Formation energy and net spin moment per atom of crystals of three elements

The values in the following table are the formation energy and net spin moment per atom of 9 crystals of three elements. I obtained them from PBE calculations carried out in VASP 6.6.1.

```
crystal             formation energy (eV/atom)  net moment per atom (μB)
MnCr11As7 (Pm)                           -0.04                     0.480
YCd2Ni9 (P6_3/mmc)                       -0.16                     0.257
ZrFeRe (Amm2)                            -0.30                     0.583
Sc6InCo2 (Immm)                          -0.33                     0.000
Ga8Ni13Ge (C2/m)                         -0.37                     0.000
LaFe4B4 (P4_2/n)                         -0.42                     0.035
LiMn6P4 (R-3m)                           -0.42                     0.999
TiCrSe3 (R3c)                            -0.78                     0.448
LaCeBr6 (P-6)                            -2.04                     0.125
```

Between formation energy and net spin moment per atom there is no evident link in these data.